The table below lists the shear modulus and entropy at 298 K of 10 crystals that contain yttrium, calculated with PET-OMAD-S in UPET.

| crystal | structure | shear modulus (GPa) | entropy at 298 K (J/(K·mol of atoms)) |
|---|---|---|---|
| La3YSe4 | Pm-3m | 18.78 | 41 |
| LaYSe2 | P4/mmm | 22.83 | 39 |
| YTlSe2 | R-3m | 23.23 | 46 |
| Y2CdHg | P4/mmm | 25.86 | 48 |
| Y3CuAu2 | P-3m1 | 32.75 | 48 |
| YScN2 | P3m1 | 53.31 | 19 |
| YSc3Pt4Sb4 | P-43m | 55.21 | 36 |
| LuY3Ni4Sb4 | P-43m | 55.96 | 35 |
| YAsO4 | I4_1/amd | 56.67 | 19 |
| YRu2Si2 | I4/mmm | 72.31 | 27 |

Crystals with a higher entropy at 298 K generally have a lower shear modulus, although the trend is not without exceptions. Y3CuAu2 and LaYSe2 go against this tendency. Y3CuAu2 has the higher entropy at 298 K (48 J/(K·mol of atoms) against 39 J/(K·mol of atoms)), yet its shear modulus is higher (32.75 GPa against 22.83 GPa). The shear modulus ranges from 18.78 GPa for La3YSe4 to 72.31 GPa for YRu2Si2. The mean shear modulus is 21.61 GPa among the 3 crystals that contain selenium and 50.30 GPa among the rest.